The table below gives lattice parameter a, formation energy and density for 12 crystals of space group P3m1 that contain carbon, calculated with r2SCAN using the unnamed plane-wave code.

| crystal | a (Å) | formation energy (eV/atom) | density (g/cm³) |
|---|---|---|---|
| Si4Ge2SnC3 | 3.1476 | 0.091 | 4.7 |
| CdGeCO | 3.5328 | 0.428 | 5.8 |
| Si2Ge2PbC | 3.2464 | 0.369 | 6.1 |
| Ti2MoCN2 | 3.0159 | -1.213 | 6.5 |
| NbVC | 3.0174 | -0.547 | 6.9 |
| AlWC2 | 3.3082 | 0.209 | 7.7 |
| Ta2NbSiC4 | 3.2972 | -0.100 | 8.4 |
| SnPbC2 | 3.6495 | 1.037 | 8.4 |
| NbMo3C2N2 | 2.9031 | -0.448 | 8.6 |
| Nb2W2CN3 | 2.8933 | -0.711 | 11.9 |
| HfWMoC3 | 3.1375 | -0.302 | 12.5 |
| Hf2WCN2 | 3.0151 | -0.935 | 14.1 |

As a rule, the lattice parameter a is larger where the formation energy is higher. This is a tendency, not a strict law. NbMo3C2N2 and Ti2MoCN2 go against this tendency. NbMo3C2N2 has the higher formation energy of the two (-0.448 eV/atom against -1.213 eV/atom), yet its lattice parameter a (2.9031 Å) is smaller than that of Ti2MoCN2 (3.0159 Å). Of the crystals listed, SnPbC2 has the largest lattice parameter a (3.6495 Å) and Nb2W2CN3 the smallest (2.8933 Å). Averaging the lattice parameter a over the 4 crystals that contain nitrogen gives 2.9568 Å. The same average over the other crystals gives 3.2921 Å.